## Results for crystals of two elements: shear modulus, elastic constant C12, Fermi velocity and elastic constant C11

Each of the 8 crystals of two elements in the table was calculated with HISS in the unnamed plane-wave code, and the rows give the resulting shear modulus, elastic constant C12, Fermi velocity and elastic constant C11.

\begin{tabular}{lrrrr}
\hline
crystal & shear modulus (GPa) & C12 (GPa) & mean Fermi velocity (×10⁵ m/s) & C11 (GPa) \\
\hline
In2Rh (antifluorite) & 32.8 & 89.7 & 11.3 & 155.64 \\
In2Pd (antifluorite) & 27.5 & 73.3 & 14.2 & 125.16 \\
Pt3Re (I4/mmm) & 164.0 & 284.2 & 7.4 & 499.77 \\
Y2C (R-3m) & 43.5 & 44.4 & 2.0 & 180.65 \\
Lu2C (R-3m) & 54.4 & 46.5 & 2.0 & 211.80 \\
Zn2Si (antifluorite) & 39.2 & 62.9 & 10.5 & 118.86 \\
TaPd (P4/nmm) & 97.8 & 218.5 & 6.5 & 317.43 \\
NbAu3 (P4/mmm) & 48.7 & 123.5 & 7.8 & 235.33 \\
\hline
\end{tabular}

The shear modulus and the Fermi velocity move mostly in opposite directions: a higher shear modulus usually goes with a lower Fermi velocity. Compare Pt3Re with Y2C: although Pt3Re has the higher shear modulus, 164.0 GPa as opposed to 43.5 GPa, its Fermi velocity (7.4 ×10⁵ m/s) is higher than that of Y2C (2.0 ×10⁵ m/s).